## Point defects in crystals that contain antimony: calculated defect formation energy, maximum shift of a host atom and outward shift of the neighbours

For 9 point defects in crystals that contain antimony, the table reports the defect formation energy, maximum shift of a host atom and outward shift of the neighbours. All entries come from PET-OMat-S calculations that we run in UPET 0.3.1.

\begin{tabular}{lrrrrr}
\hline
crystal & crystal structure & defect & defect formation energy (eV) & max. shift of a host atom (Å) & mean outward shift of neighbours (Å) \\
\hline
Ga4Sb3As & R3m & As vacancy, cell of 31 atoms & 2.5 & 0.8 & -0.15 \\
AlIn2Sb2As & P3m1 & In vacancy (next to 1 As and 3 Sb), +2\% biaxial strain in the (0001) plane, cell of 23 atoms & 2.3 & 0.4 & -0.37 \\
Al3GaSb2As2 & Amm2 & Sb-on-Al antisite (site 2 of 2), cell of 32 atoms & 1.8 & 0.3 & 0.24 \\
Na2MnZnSb2 & P-4m2 & Zn vacancy, cell of 23 atoms & 0.7 & 0.1 & -0.06 \\
Nb3Sb & P4\_2/mmc & Nb-on-Sb antisite, −2.4\% biaxial strain in the (001) plane, cell of 32 atoms & 0.4 & 0.0 & -0.02 \\
InAu2SnSb2 & R3m & Sb vacancy (10-fold site), cell of 23 atoms & 0.1 & 0.2 & -0.11 \\
Al3In2Sb5 & R3m & In-on-Al antisite (site 1 of 3), cell of 30 atoms & 0.0 & 0.1 & 0.12 \\
AlGa3Sb4 & Pm & Ga-on-Al antisite (site 2 of 2), cell of 32 atoms & 0.0 & 0.0 & 0.00 \\
GaBSbN & P3m1 & Ga vacancy, cell of 35 atoms & -0.2 & 0.4 & 0.42 \\
\hline
\end{tabular}

The table spans defect formation energy values between -0.2 eV, for the Ga vacancy in GaBSbN, and 2.5 eV, for the As vacancy in Ga4Sb3As. The defect formation energy and the outward shift of the neighbours run in opposite directions: where the defect formation energy is higher, the outward shift of the neighbours is usually smaller. The Sb-on-Al antisite in Al3GaSb2As2 and the Sb vacancy in InAu2SnSb2 illustrate a departure: the defect formation energy is 1.8 eV for the Sb-on-Al antisite in Al3GaSb2As2 and 0.1 eV for the Sb vacancy in InAu2SnSb2, but the outward shift of the neighbours of the Sb-on-Al antisite in Al3GaSb2As2 (0.24 Å) is larger than that of the Sb vacancy in InAu2SnSb2 (-0.11 Å). The defects here are neutral. Their energies assume that atoms are exchanged with the pure elements.